Formation energy and maximum atomic spin moment for a set of crystals of three elements

Calculations with PBE in VASP 6.6.1 supply the formation energy and maximum atomic spin moment of 18 crystals of three elements, and these values make up the table below. The mean atomic mass in the table is not a result of the calculations. It follows directly from the chemical formula.

| crystal | structure | mean atomic mass (u) | formation energy (eV/atom) | max. spin moment of an atom (μB) |
|---|---|---|---|---|
| TiFe3B4 | Pm | 32.33 | -0.47 | 1.76 |
| FeNiO2 | Imma | 36.63 | -0.70 | 3.74 |
| TiCoSi | Pnma | 44.96 | -0.81 | 0.00 |
| Ga2Ni21B6 | Fm-3m | 49.55 | -0.30 | 0.00 |
| SrCr2P2 | Cccm | 50.71 | -0.29 | 2.69 |
| Nb7Mn6C8 | P6/m | 51.24 | 0.08 | 1.23 |
| Nb3Co20C6 | Fm-3m | 52.74 | 0.01 | 1.00 |
| Fe3AuSi6 | R-3m | 53.30 | -0.22 | 0.00 |
| AlCoCu3 | P2_13 | 55.31 | -0.07 | 0.29 |
| Zn2CrFe | P4/mmm | 59.65 | 0.15 | 3.18 |
| MnNi4Cu3 | I4/mmm | 60.04 | 0.00 | 3.33 |
| YCr2Ni3 | P6/mmm | 61.50 | -0.06 | 2.55 |
| VFe2Sn | I4/mmm | 70.34 | -0.05 | 1.47 |
| Sr4Mn5As5 | Amm2 | 71.41 | -0.45 | 3.75 |
| VCoSn | P-62c | 76.19 | 0.04 | 0.05 |
| MnCu2Rh2 | P4/mmm | 77.57 | 0.04 | 3.30 |
| GaFeSn | Cmce | 81.43 | 0.12 | 2.16 |
| MnAl2Pb3 | R-3c | 121.75 | 0.39 | 4.03 |

On the whole, crystals with a higher formation energy also have a higher mean atomic mass. One exception is Nb7Mn6C8. Its formation energy of 0.08 eV/atom exceeds the -0.45 eV/atom of Sr4Mn5As5, while its mean atomic mass, at 51.24 u, is lower than that of Sr4Mn5As5, at 71.41 u. Among these crystals, MnAl2Pb3 has the highest formation energy and TiCoSi the lowest.